### Table of volume per atom, density and minimum direct gap for crystals that contain lead

Calculations with PBEsol in VASP gave the volume per atom, density and minimum direct gap listed here for 9 crystals that contain lead.

| crystal | structure | volume per atom (Å³) | density (g/cm³) | minimum direct gap (eV) |
|---|---|---|---|---|
| GePb2Te2S | P3m1 | 28.2 | 7.6 | 0.47 |
| Cs2PbSe3 | C2/m | 40.2 | 4.9 | 0.91 |
| Cd3Pb5O8 | Imm2 | 19.3 | 8.1 | 1.43 |
| Cs2Pb2IBr5 | Cmmm | 42.0 | 4.8 | 1.46 |
| ZnPbS2 | Cm | 24.2 | 5.8 | 1.48 |
| NbPb2BiO6 | I4/m | 14.8 | 9.1 | 1.62 |
| Zr2HfPb3O9 | Cmmm | 14.1 | 8.8 | 2.37 |
| HfPbO3 | Pnma | 13.6 | 10.6 | 2.63 |
| CaHf2PbO6 | P4mm | 13.8 | 8.4 | 3.50 |

The highest density in the table belongs to HfPbO3, at 10.6 g/cm³, and the lowest to Cs2Pb2IBr5, at 4.8 g/cm³. Across the table, the density tends to be lower in crystals whose volume per atom is larger. NbPb2BiO6 and CaHf2PbO6 go against this tendency. The volume per atom of NbPb2BiO6 is larger (14.8 Å³ against 13.8 Å³), yet its density is higher: 9.1 g/cm³ against 8.4 g/cm³. Although its atoms take up more room, NbPb2BiO6 is denser than CaHf2PbO6. The reason is the mean atomic mass: 81.2 u for NbPb2BiO6 against 70.0 u for CaHf2PbO6. Density is mean atomic mass over volume per atom, and here the mass outweighs the volume. Averaged over the 5 crystals that contain oxygen, the density is 9.0 g/cm³. For the rest it is 5.8 g/cm³.

Calculations of this kind do not show whether all of these crystals can be made. Some exist only on paper.